The data set covers 12 crystals of space group I-4. For each of them the shear modulus, Debye temperature and formation energy were calculated in MACE 0.3.16 with MACE-MPA-0+D3(BJ), and the results are listed in the table.

```
crystal,shear modulus (GPa),elastic Debye temperature (K),formation energy (eV/atom)
Al4InSb4P,25.45,263.4,-0.1407
Be2SiGeAs4,43.34,383.5,-0.1715
MgCdGe2P4,23.12,294.1,-0.1836
Cd2SiGeN4,64.15,457.1,-0.4066
GaTlCu2S4,23.08,253.1,-0.4672
Al4As2PN,39.54,429.9,-0.6243
LiGa2AgSe4,15.29,203.9,-0.6847
NaAl2AgSe4,8.41,164.0,-0.8070
Zn4SiGeO8,38.37,412.0,-1.9622
SiGeSn2O8,58.52,471.2,-2.0591
HfGe2SnO8,78.11,491.3,-2.3293
Al2AsPO8,19.61,362.9,-2.4831
```

Across the table, crystals with a higher shear modulus tend to have a higher Debye temperature as well, although the trend is not strict. Set against Al2AsPO8, Al4InSb4P breaks the pattern: with 25.45 GPa its shear modulus is higher than the 19.61 GPa of Al2AsPO8, but with 263.4 K its Debye temperature is lower than the 362.9 K of Al2AsPO8.